Each row of the table below is one of 18 point defects in crystals that contain tellurium. The columns give the change in volume per atom and distance to the site's neighbours, which we calculated with r2SCAN+rVV10 in VASP.

\begin{tabular}{lrrrr}
\hline
crystal & crystal structure & defect & change in volume (\%) & mean distance to neighbours (Å) \\
\hline
W4Te3Se2S3 & Pm & 25\% Sb & 2.703 & 2.8327 \\
In2GeTe4 & R3m & 6.25\% Br & 0.923 & 3.1799 \\
TaW3Te4Se4 & P3m1 & Sb-doped, cell of 36 atoms & -0.404 & 2.7602 \\
Sn2Sb2Te5 & R3m & 12.5\% Mg & -1.305 & 2.9858 \\
WTe2 & P6\_3/mmc & Cr-doped, cell of 24 atoms & -0.608 & 2.6520 \\
Mo4Te3Se4S & P3m1 & Ta-doped, cell of 36 atoms & 0.582 & 2.6609 \\
SnPbTe2 & Amm2 & Sb-doped, cell of 24 atoms & -1.204 & 3.0871 \\
Cd2TeSe & P4/nmm & 6.25\% Ga & -0.450 & 2.9241 \\
Sb2Te3 & Immm & 16.7\% Bi & 1.708 & 3.1760 \\
MoTeS & P-6m2 & P-doped, cell of 24 atoms & -1.040 & 2.4533 \\
Ge2BiSbTe5 & R3m & 5\% As & -1.915 & 2.5794 \\
MoTe2 & P6\_3/mmc & Sn-doped, cell of 24 atoms & 3.687 & 2.9834 \\
GeSb2Te4 & R3m & Mg-doped, cell of 28 atoms & -2.063 & 2.9696 \\
Mo4Te5Se3 & Pm & 25\% Al & 6.487 & 2.6782 \\
Te & P4/mmm & 12.5\% Se & -2.592 & 3.1112 \\
Ta2Ag2Te3S3 & Amm2 & 16.7\% As & 0.299 & 2.6820 \\
Sb2Te2Se & Cm & 12.5\% Si & -2.644 & 2.8628 \\
Mo2TeSe3 & Imm2 & 25\% Bi & 9.429 & 2.8326 \\
\hline
\end{tabular}

Of all the crystals, Mo2TeSe3 with 25% Bi had the largest change in volume per atom (9.429 %), while Sb2Te2Se with 12.5% Si had the smallest (-2.644 %). In this set of crystals, the distance to the site's neighbours told us little about the change in volume per atom. We saw no clear pattern between them. Averaged over the 5 crystals that contain molybdenum, the change in volume per atom was 3.829 %. Averaged over the others, it was -0.581 %.